This report covers 9 crystals that contain nitrogen. For each of them I calculated the minimum direct gap and effective electron mass with rSCAN in Quantum ESPRESSO 7.5, and the table gives the values. For the structures I used geometries previously relaxed with r2SCAN.

<table>
<tr><th>crystal</th><th>minimum direct gap (eV)</th><th>electron mass (mₑ)</th></tr>
<tr><td>ZrCdN2 (P3m1)</td><td>1.541</td><td>0.255</td></tr>
<tr><td>YAl3N4 (Pm-3m)</td><td>2.079</td><td>0.269</td></tr>
<tr><td>Sc5BN6 (P3m1)</td><td>2.038</td><td>0.332</td></tr>
<tr><td>Li3N (P6_3/mmc)</td><td>2.720</td><td>0.355</td></tr>
<tr><td>YScAl2N4 (Cm)</td><td>2.177</td><td>0.396</td></tr>
<tr><td>B2PN (P3m1)</td><td>1.044</td><td>0.408</td></tr>
<tr><td>Si3N4 (P6_3/m)</td><td>5.214</td><td>0.492</td></tr>
<tr><td>MgZrN2 (P3m1)</td><td>3.405</td><td>0.830</td></tr>
<tr><td>AlBN2 (P3m1)</td><td>4.844</td><td>0.931</td></tr>
</table>

I see a general tendency for a larger effective electron mass to go with a larger minimum direct gap. The trend fails for B2PN and YAl3N4. B2PN leads in effective electron mass, 0.408 mₑ to 0.269 mₑ, and yet its minimum direct gap of 1.044 eV is smaller than the 2.079 eV of YAl3N4. AlBN2 comes out with the largest effective electron mass in the table, 0.931 mₑ, while the smallest effective electron mass, 0.255 mₑ, belongs to ZrCdN2.